### Films with (110) faces: minimum direct gap and electron affinity

Here are 11 films with (110) faces. For each one the table gives the minimum direct gap and electron affinity. These are calculated values, from PBEsol runs in the unnamed plane-wave code.

\begin{tabular}{lrrrr}
\hline
crystal & crystal structure & film & minimum direct gap (eV) & electron affinity (eV) \\
\hline
In2GeTe(110) & I-42d & 6.8 Å & 0.50 & 4.336 \\
InP(110) & zinc blende & 16.6 Å & 0.96 & 4.219 \\
Ga2AsP(110) & I-42d & 13.7 Å & 1.13 & 4.352 \\
Cu2SiS3(110) & Cmc2\_1 & 5.4 Å & 1.15 & 4.641 \\
Sr2ZnAsP(110) & Cmc2\_1 & 4.1 Å & 1.16 & 2.095 \\
GaAlN2(110) & P4/mmm & 16.6 Å & 1.49 & 3.572 \\
CuCl(110) & zinc blende & 11.2 Å & 1.55 & 3.859 \\
Ga3Sb2As(110) & Cmc2\_1 & 4.1 Å & 1.67 & 3.766 \\
Li4HN(110) & I4\_1/a & 8.5 Å & 1.94 & 1.625 \\
PaYO4(110) & I4\_1/amd & 3.8 Å & 3.14 & 2.343 \\
YPO4(110) & I4\_1/amd & 12.2 Å & 4.94 & 2.492 \\
\hline
\end{tabular}

Compare the minimum direct gap with the electron affinity. In most cases the crystal whose minimum direct gap is larger has the smaller electron affinity. Compare Ga3Sb2As(110) and Sr2ZnAsP(110). Ga3Sb2As(110) has the larger minimum direct gap, 1.67 eV against 1.16 eV. But its electron affinity, 3.766 eV, is larger than the 2.095 eV of Sr2ZnAsP(110).

Cu2SiS3(110) and In2GeTe(110) also break the pattern. Cu2SiS3(110) has the larger minimum direct gap, at 1.15 eV against 0.50 eV. Yet its electron affinity is larger: 4.641 eV against 4.336 eV. Cu2SiS3(110) has the largest electron affinity in the table, at 4.641 eV. Li4HN(110) has the smallest electron affinity, at 1.625 eV.